**Data on ionisation energy, band gap and electron affinity for films with (11-20) faces**

Calculations with HSE06 in VASP gave the ionisation energy, band gap and electron affinity shown here for 7 films with (11-20) faces. Structures: relaxed with PBEsol prior to the calculations reported here.

```
crystal	crystal structure	film	ionisation energy (eV)	band gap (eV)	electron affinity (eV)
CsTmS2(11-20)	R-3m	4.0 Å	5.65	3.501	2.147
SiGe3(11-20)	P3m1	5.9 Å, H-capped	5.46	2.712	2.745
Cd2HgSeS2(11-20)	P3m1	4.2 Å	6.25	2.655	3.597
NaBiS2(11-20)	R-3m	12.0 Å	5.27	2.355	2.915
CdHgS2(11-20)	–	8 Å, S at the surface	6.51	2.321	4.190
Ge(11-20)	P6_3/mmc	10.0 Å, H-capped	4.86	1.716	3.147
MgSnN2(11-20)	R3m	6.8 Å	5.83	1.377	4.451
```

The largest band gap in the table belongs to CsTmS2(11-20) (3.501 eV), the smallest band gap to MgSnN2(11-20) (1.377 eV). A larger band gap mostly goes with a smaller electron affinity in this set. An exception is Cd2HgSeS2(11-20): its band gap is larger than that of NaBiS2(11-20) (2.655 eV against 2.355 eV), but its electron affinity is larger (3.597 eV against 2.915 eV). Mean band gap: 2.708 eV for the 4 crystals that contain sulfur, 1.935 eV for the rest. NaBiS2(11-20) and CdHgS2(11-20) have nearly the same band gap (2.355 eV and 2.321 eV), but their electron affinity differs clearly: 2.915 eV and 4.190 eV.